The table below lists the calculated degree of spin polarisation near the Fermi level, elastic constant C11 and maximum atomic spin moment of 13 crystals of space group F-43m. All values were obtained with PBEsol in the unnamed code.

| crystal | degree of spin polarisation (%) | C11 (GPa) | max. spin moment of an atom (μB) |
|---|---|---|---|
| AlCu2Mo | 13 | 178.45 | 0.704 |
| BaCaAlRuO6 | 17 | 292.15 | 1.366 |
| CrCoRuSi | 99 | 309.18 | 1.821 |
| MnAlFeCo | 96 | 256.58 | 2.277 |
| Fe2CoGe | 30 | 283.88 | 2.661 |
| Fe2CoSn | 16 | 230.59 | 2.727 |
| Fe2NiSn | 48 | 190.64 | 2.732 |
| MnCoRuSi | 98 | 359.25 | 2.819 |
| Fe2RuSn | 46 | 247.65 | 2.864 |
| Fe2IrSn | 10 | 212.99 | 2.905 |
| MnFePdSi | 57 | 269.12 | 3.110 |
| MnCoIrGe | 97 | 291.41 | 3.296 |
| MnCoRhGe | 89 | 285.57 | 3.342 |

The elastic constant C11 ranges from 178.45 GPa for AlCu2Mo up to 359.25 GPa for MnCoRuSi. Crystals with a higher degree of spin polarisation near the Fermi level tend to have a higher elastic constant C11 as well. The trend does not hold for MnAlFeCo and BaCaAlRuO6. Although the degree of spin polarisation near the Fermi level of MnAlFeCo, 96 %, is higher than that of BaCaAlRuO6, 17 %, its elastic constant C11 is lower, at 256.58 GPa against 292.15 GPa.

Calculations of this kind do not show whether all of these crystals can be made, and some of them exist only on paper.